The table lists the elastic constant C12 and longitudinal speed of sound of 11 crystals of space group R-3m, calculated with PET-OMat-S+D3(BJ) in UPET 0.3.1.

```
crystal      C12 (GPa)  longitudinal speed of sound (km/s)
Y2In3N5         108.13                                6.21
MgSnN2           97.31                                7.16
BaTa2Nb2O11      85.74                                5.06
Cs4ZrHfBr12       9.93                                2.18
MgPbN2           92.48                                5.49
ScInCu2O4        71.06                                5.82
MgZrN2           99.53                                8.26
AlInCu2O4        82.85                                5.89
Cs2BrCl           7.05                                2.39
InP              39.31                                4.56
Y2Sc3N5          93.38                                8.49
```

In most pairs of crystals, the one with the higher elastic constant C12 also has the higher longitudinal speed of sound. Y2In3N5 goes against this: its elastic constant C12 is higher than that of Y2Sc3N5 (108.13 GPa against 93.38 GPa), yet its longitudinal speed of sound is lower (6.21 km/s against 8.49 km/s). The same holds for BaTa2Nb2O11 relative to ScInCu2O4: with 85.74 GPa against 71.06 GPa, BaTa2Nb2O11 has the higher elastic constant C12, and its longitudinal speed of sound is nevertheless lower, at 5.06 km/s against 5.82 km/s. For the 5 crystals that contain nitrogen, the elastic constant C12 averages 98.17 GPa. For the others it averages 49.32 GPa. MgPbN2 and Y2Sc3N5 have nearly the same elastic constant C12 (92.48 GPa, 93.38 GPa) but clearly different longitudinal speeds of sound (5.49 km/s, 8.49 km/s). At the extremes of elastic constant C12 stand Y2In3N5 with 108.13 GPa and Cs2BrCl with 7.05 GPa.